# Minimum direct gap, density, effective electron mass and volume per atom for a set of crystals of space group P-6m2

For 6 crystals of space group P-6m2, the minimum direct gap, density, effective electron mass and volume per atom below were calculated with PBE in VASP 6.6.1.

```
crystal    minimum direct gap (eV)  density (g/cm³)  electron mass (mₑ)  volume per atom (Å³)
La2YAlO6                      3.68              5.3               0.453                15.380
La2AlBiO6                     2.87              6.3               0.588                16.067
CsRbMg2I6                     3.18              4.0               0.598                42.942
ZrSiO4                        4.85              2.1               0.674                23.725
BaLa3As3S                     1.19              4.8               1.089                35.295
K2SeO                         0.46              2.6               1.710                27.490
```

As a tendency, the density is lower where the effective electron mass is larger. An exception: La2AlBiO6 has a larger effective electron mass than La2YAlO6 (0.588 mₑ against 0.453 mₑ), and still its density of 6.3 g/cm³ is higher than that of La2YAlO6, 5.3 g/cm³. Those that contain lanthanum, 3 in all, average 5.5 g/cm³ in density. The remaining crystals average 2.9 g/cm³. Of these, La2AlBiO6 has the highest density (6.3 g/cm³) and ZrSiO4 the lowest density (2.1 g/cm³). La2AlBiO6 and CsRbMg2I6 nearly match in effective electron mass (0.588 mₑ, 0.598 mₑ). In density they clearly do not (6.3 g/cm³, 4.0 g/cm³).